Crystals that contain oxygen, band gaps from calculation

For 6 crystals that contain oxygen, band gaps were computed at the LDA (VWN) level using FLEUR and are summarized in the table. Crystal structures were relaxed beforehand with r2SCAN. The mean atomic mass is not a calculated quantity. It follows directly from the chemical formula.

```
crystal    structure  band gap (eV)  mean atomic mass (u)
HfO2          Pca2_1           4.27                 70.16
Al3InO6          R-3           3.76                 29.18
LaLuAl2O6     P4/mmm           3.14                 46.38
BaO         P6_3/mmc           2.03                 76.66
TiO2          rutile           1.79                 26.62
IrWO4           Cmmm           0.00                 73.34
```

The band gap of HfO2, 4.27 eV, is the maximum of the set. The minimum, 0.00 eV, belongs to IrWO4. The data give no consistent trend linking mean atomic mass to band gap.